## Crystals that contain zinc: Young's modulus, longitudinal speed of sound, minimum direct gap and transverse speed of sound

For 13 crystals that contain zinc, the Young's modulus, longitudinal speed of sound, minimum direct gap and transverse speed of sound were calculated with PBE using the unnamed code, and the results are collected below.

```
crystal	Young's modulus (GPa)	longitudinal speed of sound (km/s)	minimum direct gap (eV)	transverse speed of sound (km/s)
MgZn2HgTe4 (P-4m2)	43.4	3.3	0.653	1.73
Zn3Cd2Te3Se2 (R3m)	48.5	3.5	0.192	1.85
ZnBe2Cd3Se5S (P3m1)	55.3	4.0	0.701	2.05
ZnAl2Se4 (I-4)	59.9	4.1	2.150	2.41
Zn2TeSe (R3m)	62.4	3.9	0.481	2.14
Zn3CdSeS3 (Amm2)	67.8	4.6	1.012	2.40
NbVZnCdO7 (P1)	73.8	5.0	2.864	2.47
ZrZnF6 (Fm-3m)	77.7	6.0	6.410	2.96
Mg2ZnCdO4 (Amm2)	82.3	5.7	1.553	2.64
MgZn3Cd2O6 (P31m)	87.7	5.3	0.692	2.42
ScZnTlO4 (R3m)	116.3	5.3	1.018	2.55
ZnGeO3 (C2/m)	136.7	6.1	1.354	3.01
Mg4Zn3O7 (C2/m)	223.4	7.5	2.734	4.26
```

The Young's modulus ranges from 43.4 GPa for MgZn2HgTe4 up to 223.4 GPa for Mg4Zn3O7. Crystals with a higher longitudinal speed of sound mostly have a higher Young's modulus as well. ZrZnF6 does not fit this tendency. Its longitudinal speed of sound is higher than that of ScZnTlO4 (6.0 km/s against 5.3 km/s), yet its Young's modulus is lower (77.7 GPa against 116.3 GPa). On average, the Young's modulus comes to 120.0 GPa for the 6 crystals that contain oxygen and to 59.3 GPa for the remaining ones.